The 6 crystals that contain manganese in the table below were treated with PBEsol in VASP, and their calculated mean nearest-neighbour distance, maximum atomic spin moment and shear modulus are listed.

| crystal | structure | mean nearest-neighbour distance (Å) | max. spin moment of an atom (μB) | shear modulus (GPa) |
|---|---|---|---|---|
| Ba2MnCrO6 | P4/mmm | 2.104 | 2.872 | 109.9 |
| MgMn6InC2 | Fm-3m | 2.084 | 1.619 | 96.5 |
| MnFeTe2 | P-3m1 | 2.617 | 3.415 | 45.3 |
| MnCoS | half-Heusler | 2.316 | 3.296 | 19.1 |
| CsMnSb | P4/nmm | 3.036 | 3.771 | 12.0 |
| MnTe | I-4m2 | 2.659 | 4.005 | 9.1 |

Values of the maximum atomic spin moment range from 1.619 μB for MgMn6InC2 to 4.005 μB for MnTe. A larger maximum atomic spin moment is, on the whole, accompanied by a larger mean nearest-neighbour distance. This tendency is not without exceptions. MnTe has a larger maximum atomic spin moment than CsMnSb (4.005 μB against 3.771 μB), yet its mean nearest-neighbour distance is smaller (2.659 Å against 3.036 Å).